# Point defects in crystals that contain gallium: change in volume per atom and substitution energy

Below are the change in volume per atom and substitution energy of 17 point defects in crystals that contain gallium. All values were calculated with SevenNet-l3i5+D3(BJ) using SevenNet 0.13.0.

```
crystal	crystal structure	defect	change in volume (%)	substitution energy (eV)
Al2Ga3InN6	P3m1	Hg-doped, cell of 48 atoms	1.598	4.32
ScGaIn2O6	R3	Hg-doped, cell of 40 atoms	0.829	3.73
Ga3InSeS3	P3m1	P-doped, cell of 32 atoms	0.010	1.44
GaCuSe2	I-42d	V-doped, cell of 32 atoms	-0.284	0.89
Al3Ga2InP6	Cm	Zn-doped, cell of 36 atoms	-0.121	0.60
Ga3InS4	P3m1	Zn-doped, cell of 32 atoms	0.015	0.59
GaIn3Se4	P3m1	Te-doped, cell of 32 atoms	1.401	0.47
GaTe	P-6m2	P-doped, cell of 32 atoms	-2.153	0.36
Al2Ga2InSb5	R3m	Ge-doped, cell of 40 atoms	-1.131	0.14
GaInAs2	P-4m2	Ti-doped, cell of 32 atoms	-0.063	-0.04
Ga3InAs4	R3m	P-doped, cell of 48 atoms	-0.623	-0.14
GaCo3SnS2	R-3m	Al-doped, cell of 28 atoms	-0.367	-0.44
Ga4In3As2P5	Cm	S-doped, cell of 28 atoms	-0.309	-0.65
MgScGaSnN4	Pm	S-doped, cell of 32 atoms	3.371	-1.01
GaN	zinc blende	O-doped, cell of 32 atoms	0.374	-1.51
Ga2InN3	P6_3mc	Al-doped, cell of 36 atoms	-0.498	-1.71
Ga3P2N	P3m1	O-doped, cell of 24 atoms	2.552	-2.27
```

Put side by side, the change in volume per atom and substitution energy values show no clear pattern. None of the other crystals reaches the substitution energy of Hg-doped Al2Ga3InN6, which is 4.32 eV, and none goes below that of O-doped Ga3P2N, which is -2.27 eV.